# Point defects in crystals that contain manganese: computed maximum atomic spin moment and density of states near the Fermi level

The table below gives the maximum atomic spin moment and density of states near the Fermi level of 11 point defects in crystals that contain manganese, all calculated with LDA in CP2K. The crystal structures had been relaxed with PBE before these calculations.

```
crystal,crystal structure,defect,max. spin moment of an atom (μB),DOS within 0.4 eV of the Fermi level (states/eV per atom)
MnNiCu2As2,P2_1/m,12.5% Sb,3.82,0.484
Mn6SnBi,P-6m2,"Mn vacancy (12-fold site), cell of 23 atoms",3.14,1.103
MnCdO2,R-3m,"Al-doped, cell of 28 atoms",4.69,0.095
MnIn2FeO6,P-6m2,"In vacancy, cell of 29 atoms",3.56,0.256
MnSn2,I4/mcm,12.5% Mo,3.13,0.659
V2MnFe,P4/mmm,25% Cr,0.55,0.787
MnGa2S4,–,"Bi-doped, sheet, cell of 28 atoms",4.42,0.268
KMn2As2,I4/mmm,"Cu-doped, cell of 25 atoms",3.60,0.554
MnNiP,P-62m,"Mn-on-Ni antisite, cell of 27 atoms",2.85,0.609
Mn2Al2GaGe,P4mm,"Ga vacancy, cell of 23 atoms",2.47,0.546
CaMnSi,P4/nmm,"Ga-doped, cell of 24 atoms",2.56,0.751
```

Crystals with a higher density of states near the Fermi level mostly have a smaller maximum atomic spin moment, though not without exceptions. Not every pair follows the tendency. The Mn vacancy in Mn6SnBi has a higher density of states near the Fermi level than the Ga vacancy in Mn2Al2GaGe (1.103 states/eV per atom against 0.546 states/eV per atom), yet its maximum atomic spin moment of 3.14 μB is larger than the 2.47 μB of the Ga vacancy in Mn2Al2GaGe. The maximum atomic spin moment is largest for Al-doped MnCdO2 (4.69 μB) and smallest for V2MnFe with 25% Cr (0.55 μB).